Unnamed-code calculations with r2SCAN provided the density of states near the Fermi level, mean nearest-neighbour distance and work function of the 14 films that contain titanium in the table.

| crystal | crystal structure | film | DOS within 0.2 eV of the Fermi level (states/eV per atom) | mean nearest-neighbour distance (Å) | work function (eV) |
|---|---|---|---|---|---|
| TiTaAl4(010) | Amm2 | 3.9 Å | 0.51 | 2.7404 | 4.167 |
| Ti4Al3(0001) | P6_3/m | 11.2 Å | 0.91 | 2.7260 | 4.322 |
| TiAl(010) | C2/m | 7.3 Å | 0.84 | 2.6852 | 3.446 |
| TiW2(010) | Cmmm | 20.2 Å | 0.93 | 2.6824 | 4.629 |
| TiMo8(100) | I4/mmm | 9.4 Å | 0.74 | 2.6095 | 4.106 |
| TiSiGe(110) | Fdd2 | 10.6 Å | 0.44 | 2.5547 | 4.295 |
| TiSe(001) | Pnma | 9.4 Å | 0.76 | 2.5444 | 3.980 |
| TiNbSiGe(010) | Cm | 3.6 Å | 0.65 | 2.5365 | 3.944 |
| Zr3TiN2(010) | Amm2 | 15.4 Å | 0.70 | 2.1770 | 3.352 |
| ZrTi2O(100) | Cmmm | 7.0 Å | 1.07 | 2.1377 | 3.917 |
| Ti3Ta2NbC3(11-20) | – | 9 Å, Nb at the surface | 0.71 | 2.0821 | 3.209 |
| Ti2O(10-10) | CdI2 type | 10.3 Å | 1.20 | 2.0798 | 3.759 |
| Ti3CN2(100) | C2/m | 4.5 Å | 0.40 | 2.0644 | 3.740 |
| LaTiO3(100) | Pnma | 5.6 Å | 0.50 | 2.0070 | 2.566 |

In this table the density of states near the Fermi level and the work function show no clear relation. The highest and lowest values of the density of states near the Fermi level are those of Ti2O(10-10) (1.20 states/eV per atom) and Ti3CN2(100) (0.40 states/eV per atom).